For 17 crystals that contain indium, the longitudinal speed of sound and shear modulus were calculated with MACE-MPA-0 in MACE 0.3.16 and collected in the table below. The mean atomic mass came from the formula alone and needed no calculation.

\begin{tabular}{lrrrr}
\hline
crystal & structure & longitudinal speed of sound (km/s) & shear modulus (GPa) & mean atomic mass (u) \\
\hline
Al6GaInN8 & C2/m & 9.32 & 154.60 & 29 \\
TiIn3N4 & Pm-3m & 6.12 & 81.31 & 56 \\
CrIn2TeO8 & Cmmm & 6.26 & 65.37 & 45 \\
Y3Sc2In3O12 & R3 & 6.49 & 62.21 & 45 \\
ScAl3In2N6 & P3m1 & 7.17 & 61.89 & 37 \\
Li3GaIn2O6 & C2/m & 5.46 & 50.60 & 35 \\
AlInCu2O4 & R-3m & 5.79 & 44.03 & 42 \\
Ga2In3AsN4 & R3m & 4.96 & 41.24 & 61 \\
In4PN3 & P-43m & 5.07 & 37.30 & 67 \\
Al3GaInAs2P3 & Pm & 5.98 & 37.26 & 51 \\
InAuO2 & R-3m & 4.14 & 37.25 & 86 \\
InPbO3 & cubic perovskite & 4.12 & 36.28 & 74 \\
In5P3N2 & R3m & 4.73 & 30.30 & 70 \\
ScIn3Fe2S8 & R-3m & 5.19 & 27.80 & 54 \\
In5As4P & Imm2 & 4.07 & 22.25 & 90 \\
InBSbN & R3m & 3.89 & 22.06 & 65 \\
In4SbAsN2 & Pmm2 & 3.81 & 16.59 & 85 \\
\hline
\end{tabular}

Al6GaInN8 showed the highest longitudinal speed of sound in the table (9.32 km/s), while the lowest longitudinal speed of sound, 3.81 km/s, was found for In4SbAsN2. A higher longitudinal speed of sound mostly went together with a higher shear modulus. Compared with TiIn3N4, ScAl3In2N6 had a higher longitudinal speed of sound, 7.17 km/s against 6.12 km/s, but a lower shear modulus, 61.89 GPa against 81.31 GPa, contrary to the tendency. A mean longitudinal speed of sound of 7.07 km/s was found for the 4 crystals that contain aluminium, compared with 4.95 km/s for the remainder.